## Basal-plane product of resistivity and mean free path, c-axis Drude plasma energy and volume per atom of crystals of space group I4/mmm

PBEsol calculations in the unnamed plane-wave code give the basal-plane product of resistivity and mean free path, c-axis Drude plasma energy and volume per atom of the 12 crystals of space group I4/mmm listed here.

| crystal | basal-plane product of resistivity and mean free path (×10⁻¹⁶ Ω m²) | c-axis Drude plasma energy (eV) | volume per atom (Å³) |
|---|---|---|---|
| LaAu2Ge2 | 19.27 | 5.285 | 20.4 |
| ScAu2 | 15.44 | 4.121 | 17.8 |
| LaRh2Ge2 | 21.64 | 5.226 | 18.2 |
| ScCu3 | 9.62 | 3.773 | 13.6 |
| Si3Sn | 3.96 | 12.859 | 17.6 |
| RbO2 | 22.60 | 2.948 | 18.8 |
| NiCu3 | 8.54 | 6.491 | 11.0 |
| SrRh2P2 | 13.43 | 4.401 | 17.8 |
| TaNi2 | 12.13 | 3.904 | 12.8 |
| TaNbAl2 | 14.79 | 6.649 | 16.4 |
| Hf3C2N | 12.98 | 5.567 | 12.0 |
| TaPt2 | 13.70 | 4.316 | 15.9 |

- In most cases, the crystals with the larger basal-plane product of resistivity and mean free path also have the larger volume per atom.
- Compare Hf3C2N with Si3Sn: basal-plane product of resistivity and mean free path 12.98 ×10⁻¹⁶ Ω m² against 3.96 ×10⁻¹⁶ Ω m², volume per atom 12.0 Å³ against 17.6 Å³. The basal-plane product of resistivity and mean free path of Hf3C2N is larger, and still its volume per atom is smaller.
- Of all entries, LaAu2Ge2 has the largest volume per atom (20.4 Å³) and NiCu3 the smallest (11.0 Å³).